For 14 crystals that contain iron, the table gives the mean nearest-neighbour distance, transverse speed of sound and Poisson's ratio. These values come from calculations with SevenNet-0, carried out in SevenNet.

```
crystal      structure  mean nearest-neighbour distance (Å)  transverse speed of sound (km/s)  Poisson's ratio
Fe4B3             C2/c                               1.9763                             3.644            0.338
FeCoB2            Amm2                               1.9611                             3.591            0.348
BeFeCoSi         F-43m                               2.3291                             3.048            0.368
NbMnFe4         P6_3mc                               2.4560                             2.579            0.330
MnFe2Ni5          Pmmm                               2.4542                             2.442            0.341
Fe2Ni9Pt          Cmmm                               2.4635                             2.394            0.375
Fe5Ni3            Cmmm                               2.4451                             2.358            0.382
MnFeNiPd          P4mm                               2.4799                             2.334            0.279
MnFeNi5Pt         Immm                               2.5390                             2.317            0.350
Fe2CoNi4Pd        Pmmm                               2.4901                             2.288            0.366
Fe2Ni2PdPt3       Cmmm                               2.6330                             2.114            0.326
FeNi2Pt           Pmm2                               2.5180                             2.007            0.349
YFePt4           P-6m2                               2.7034                             1.773            0.373
FeNi2Pt12         I4/m                               2.7067                             1.533            0.406
```

On the whole, crystals with a larger mean nearest-neighbour distance have a lower transverse speed of sound, though there are exceptions. The tendency does not always hold. For NbMnFe4 the mean nearest-neighbour distance is 2.4560 Å, for Fe5Ni3 it is 2.4451 Å. The transverse speed of sound of NbMnFe4 is 2.579 km/s, which is higher than the 2.358 km/s of Fe5Ni3. The mean nearest-neighbour distance spans from 1.9611 Å for FeCoB2 up to 2.7067 Å for FeNi2Pt12. It should be said that such calculations cannot tell us whether each of these crystals can actually be made. Some are known only on paper.